The table below lists the work function and density of states near the Fermi level of 13 films that contain ruthenium. I calculated all values with r2SCAN in the unnamed code.

```
crystal             crystal structure                     film  work function (eV)  DOS within 0.2 eV of the Fermi level (states/eV per atom)
Zn3Ru(100)                     I4/mmm                    7.4 Å                4.29                                                        0.6
RuOsB4(110)                      Pmm2                   12.2 Å                5.43                                                        0.3
Ni2Ir7Ru5Si14(110)                  –  15 Å, Ni at the surface                4.92                                                        0.5
Ru3Mo(0001)                  P6_3/mmc                   10.7 Å                4.61                                                        0.9
Al5Ni2PtRu2(110)               P4/mmm                    6.4 Å                4.76                                                        0.4
CaRuO3(100)                      Pnma                   11.1 Å                4.51                                                        0.2
CaRu4Sn6(001)                   I-42m                    9.8 Å                4.68                                                        0.7
Al3NiRu(100)                     I4mm                    6.1 Å                3.97                                                        0.5
Al2NiRu(110)                   P4/mmm                    8.4 Å                4.84                                                        0.5
TaNb2VRu4(010)                      –   12 Å, V at the surface                4.74                                                        0.8
NbRuO2(110)                         –   8 Å, Ru at the surface                4.89                                                        0.6
Al4CuRu(100)                     I422                   11.9 Å                4.26                                                        0.4
Ti5Ru4W(110)                   P4/mmm                    8.6 Å                4.63                                                        0.8
```

The work function ranges from 3.97 eV for Al3NiRu(100) to 5.43 eV for RuOsB4(110). As far as this table goes, the density of states near the Fermi level does not follow the work function in any recognisable way. The work function of Al5Ni2PtRu2(110) (4.76 eV) is close to that of TaNb2VRu4(010) (4.74 eV). Their densities of states near the Fermi level, however, differ clearly, at 0.4 states/eV per atom and 0.8 states/eV per atom.